Volume per atom and formation energy of crystals that contain nickel

Calculated values of the volume per atom and formation energy follow for 14 crystals that contain nickel. The method is PBE, and the program is VASP. The mean atomic mass comes from the formula alone, not from the calculations.

```
crystal              volume per atom (Å³)  formation energy (eV/atom)  mean atomic mass (u)
Nd5Mg2In2Ni2 (Pbam)                 25.83                      −0.357                   102
NiAuSn2 (P-6m2)                     20.38                      −0.221                   123
Sr3Ni8Pb3 (Pnnm)                    19.93                      −0.053                    97
Ho2InNi2 (P4/mbm)                   19.71                      −0.525                   112
Mg12NiSi4Ge (P-62m)                 19.27                      −0.102                    30
YAl3Ni (Pnma)                       17.55                      −0.602                    46
Ni2PdRuGe4 (Pm)                     14.83                      −0.311                    77
CeNi4Ge (Cmmm)                      14.38                      −0.494                    75
Ni2CuSn (F-43m)                     13.53                      −0.054                    75
NiRh3 (Cu3Au type)                  13.44                       0.044                    92
Co2NiPdAs2 (P-62m)                  13.14                      −0.102                    72
Fe3CoNi5Pt3 (Pmm2)                  12.47                      −0.148                    92
Co2Ni7Cu19 (P4mm)                   11.54                       0.025                    62
NiO2 (Fd-3m)                        10.61                      −0.694                    30
```

The formation energy does not follow the volume per atom in any evident way in this table. The 3 crystals that contain cobalt have a mean formation energy of −0.075 eV/atom. The others have a mean of −0.306 eV/atom. In the table, NiRh3 has the highest formation energy, at 0.044 eV/atom, and NiO2 has the lowest formation energy, at −0.694 eV/atom. The volume per atom is almost equal for Sr3Ni8Pb3 and Ho2InNi2, at 19.93 Å³ and 19.71 Å³. Their formation energy differs clearly: −0.053 eV/atom against −0.525 eV/atom.